For 10 point defects in crystals that contain cadmium, the outward shift of the neighbours, maximum shift of a host atom and defect formation energy given here were computed with PBEsol, using Quantum ESPRESSO.

```
crystal    crystal structure                                                defect  mean outward shift of neighbours (Å)  max. shift of a host atom (Å)  defect formation energy (eV)
MgZn2CdO4               P3m1            O vacancy (next to 4 Zn), cell of 31 atoms                                 -0.15                           0.31                           4.0
CdP2                  Pna2_1             P vacancy (site 1 of 2), cell of 23 atoms                                 -0.30                           0.42                           2.2
Cd6TeS5                 P3m1            Cd vacancy (site 3 of 6), cell of 35 atoms                                 -0.07                           0.17                           3.7
MgZnCdO3                P3m1   O vacancy (next to 3 Cd and 3 Zn), cell of 23 atoms                                 -0.04                           0.15                           3.3
Cd2HgS3                 P3m1             S vacancy (site 2 of 6), cell of 35 atoms                                 -0.33                           0.78                           1.6
RbCdF3      cubic perovskite                          Cd vacancy, cell of 39 atoms                                  0.14                           0.25                           6.5
MgZn4CdO6               P3m1            Zn vacancy (site 1 of 4), cell of 35 atoms                                  0.37                           0.42                           5.4
Cd5Te4Se                 R3m            Te vacancy (site 3 of 4), cell of 29 atoms                                 -0.42                           0.89                           2.5
Cd2HgTe3               I-4m2  Te vacancy (next to 2 Cd and 2 Hg), cell of 29 atoms                                 -0.13                           0.95                           1.8
Sc2CdO4               spinel                   Sc-on-Cd antisite, cell of 28 atoms                                 -0.16                           0.16                          -3.7
```

As a rule, though with exceptions, a crystal whose defect formation energy is higher also has a larger outward shift of the neighbours. Compare the Te vacancy in Cd5Te4Se with the Sc-on-Cd antisite in Sc2CdO4. The former has the higher defect formation energy, 2.5 eV against -3.7 eV, but its outward shift of the neighbours is smaller, -0.42 Å against -0.16 Å.

A similar exception holds for the O vacancy in MgZn2CdO4 compared with the O vacancy in MgZnCdO3: with 4.0 eV against 3.3 eV, the O vacancy in MgZn2CdO4 has the higher defect formation energy, but its outward shift of the neighbours is smaller, at -0.15 Å as opposed to -0.04 Å for the O vacancy in MgZnCdO3. No crystal here exceeds the Zn vacancy in MgZn4CdO6 in outward shift of the neighbours, and none falls below the Te vacancy in Cd5Te4Se, whose value of -0.42 Å compares with 0.37 Å for the Zn vacancy in MgZn4CdO6. The defect energies are for neutral defects, where atoms are exchanged with the pure elements.